### Crystals that contain hafnium: volume per atom, elastic constant C44, elastic constant C11 and elastic constant C13

For 7 crystals that contain hafnium, the volume per atom, elastic constant C44, elastic constant C11 and elastic constant C13 below were computed with PBEsol using VASP.

| crystal | structure | volume per atom (Å³) | C44 (GPa) | C11 (GPa) | C13 (GPa) |
|---|---|---|---|---|---|
| HfV5N6 | P-6m2 | 8.83 | 173 | 597.2 | 174.7 |
| Hf3GeO8 | R-3 | 10.59 | 101 | 417.0 | 156.7 |
| HfTiCN | P3m1 | 10.77 | 119 | 500.2 | 119.4 |
| ZrHfSiGeO8 | I-4m2 | 11.30 | 95 | 391.6 | 146.9 |
| Hf2TeN2 | P-3m1 | 15.93 | 86 | 266.4 | 84.2 |
| Hf2AlC | R-3m | 16.25 | 87 | 303.9 | 73.2 |
| HfBeAg2S4 | I-42m | 20.42 | 9 | 90.1 | 64.2 |

In most pairs of crystals, the one with the larger volume per atom has the lower elastic constant C13. Compare ZrHfSiGeO8 and HfTiCN: the volume per atom is 11.30 Å³ against 10.77 Å³, so larger for ZrHfSiGeO8, but the elastic constant C13 of ZrHfSiGeO8, 146.9 GPa, is higher than the 119.4 GPa of HfTiCN. Of all entries, HfBeAg2S4 has the largest volume per atom, at 20.42 Å³, while HfV5N6 has the smallest, at 8.83 Å³.